## Crystals of space group P3m1: formation energy, minimum direct gap and mean nearest-neighbour distance

The table lists the formation energy, minimum direct gap and mean nearest-neighbour distance of 9 crystals of space group P3m1. The values were calculated with rev-vdW-DF2 in VASP 6.6.1. The column for mean atomic mass is taken from the formula of each crystal. It is not a calculated result.

| crystal | formation energy (eV/atom) | minimum direct gap (eV) | mean atomic mass (u) | mean nearest-neighbour distance (Å) |
|---|---|---|---|---|
| GaInN2 | -0.2300 | 0.2 | 53 | 2.006 |
| GaInS2 | -0.6435 | 0.8 | 62 | 2.451 |
| W4Te2Se3S3 | -0.5329 | 0.9 | 110 | 2.530 |
| WMoTe2S2 | -0.5049 | 1.3 | 100 | 2.532 |
| Hf4SeS7 | -1.6764 | 1.3 | 85 | 2.553 |
| Sn3Se2S4 | -0.4450 | 1.0 | 71 | 2.635 |
| ZrSn3Se4S4 | -0.6729 | 0.7 | 74 | 2.650 |
| HgPbSeS | -0.2437 | 0.4 | 130 | 2.687 |
| Ca3SnI8 | -1.6806 | 2.2 | 105 | 3.149 |

The table shows a tendency. The higher the formation energy, the smaller the minimum direct gap, in most cases. WMoTe2S2 and ZrSn3Se4S4 are an exception. WMoTe2S2 has the higher formation energy (-0.5049 eV/atom against -0.6729 eV/atom). Yet its minimum direct gap is larger, at 1.3 eV against 0.7 eV. A similar formation energy does not mean a similar minimum direct gap. Hf4SeS7 and Ca3SnI8 have a formation energy of -1.6764 eV/atom and -1.6806 eV/atom, but a minimum direct gap of 1.3 eV and 2.2 eV.